Calculated mean nearest-neighbour distance, work function, surface energy and density of states near the Fermi level: films with (100) faces

What the table holds is the mean nearest-neighbour distance, work function, surface energy and density of states near the Fermi level of 18 films with (100) faces, and every value comes from a PBEsol calculation run in Quantum ESPRESSO.

| crystal | crystal structure | film | mean nearest-neighbour distance (Å) | work function (eV) | surface energy (J/m²) | DOS within 0.2 eV of the Fermi level (states/eV per atom) |
|---|---|---|---|---|---|---|
| InHg2(100) | I4/mmm | 5.5 Å | 3.12 | 3.93 | 0.50 | 0.57 |
| Cd(100) | I4/mmm | 13.4 Å | 2.90 | 3.95 | 0.60 | 0.33 |
| V2Al5(100) | P4/mbm | 13.4 Å | 2.63 | 4.24 | 2.15 | 0.87 |
| TaMo(100) | Cmmm | 6.4 Å | 2.63 | 4.01 | 3.68 | 1.75 |
| NbPd3(100) | I4/mmm | 3.9 Å | 2.61 | 4.95 | 2.34 | 1.16 |
| Al6CuRu2(100) | C2/m | 8.4 Å | 2.55 | 3.89 | 1.72 | 0.36 |
| Cu5Pt(100) | C2/m | 15.7 Å | 2.50 | 4.65 | 1.86 | 0.36 |
| LaNi2As2(100) | P4/nmm | 8.4 Å | 2.45 | 4.04 | 1.16 | 0.67 |
| WP(100) | Pnma | 11.4 Å | 2.44 | 4.99 | 2.51 | 0.46 |
| NiCu(100) | C2/m | 8.1 Å | 2.43 | 5.16 | 1.98 | 1.17 |
| CdCoAs(100) | P4/nmm | 4.0 Å | 2.41 | 4.52 | 0.85 | 0.97 |
| CoNiSi4(100) | Pmmn | 5.7 Å | 2.29 | 4.98 | 1.86 | 0.50 |
| Ni2Si(100) | Pnma | 9.8 Å | 2.29 | 4.75 | 2.12 | 0.48 |
| Co2NiSi6(100) | I4/mmm | 5.6 Å | 2.28 | 4.95 | 1.91 | 0.50 |
| Ca2CuCl2O2(100) | I4/mmm | 3.8 Å | 2.25 | 5.35 | 0.65 | 0.20 |
| WMo3N2(100) | Imm2 | 4.2 Å | 2.08 | 3.97 | 2.32 | 0.92 |
| RhO2(100) | rutile | 4.5 Å | 1.92 | 6.26 | 1.68 | 1.05 |
| NiB(100) | Cmcm | 7.2 Å | 1.89 | 5.14 | 2.67 | 0.32 |

As a rough rule in this table, a larger mean nearest-neighbour distance goes along with a smaller work function, with some exceptions. One exception is NbPd3(100) against WMo3N2(100): NbPd3(100) has the larger mean nearest-neighbour distance (2.61 Å against 2.08 Å), yet its work function is larger, 4.95 eV against 3.97 eV. If we look down the work function column, RhO2(100) has the largest work function, 6.26 eV, while Al6CuRu2(100) has the smallest work function, 3.89 eV. Look at LaNi2As2(100) and WP(100). Their mean nearest-neighbour distance is nearly the same (2.45 Å, 2.44 Å), but the work function is not: 4.04 eV for LaNi2As2(100), 4.99 eV for WP(100).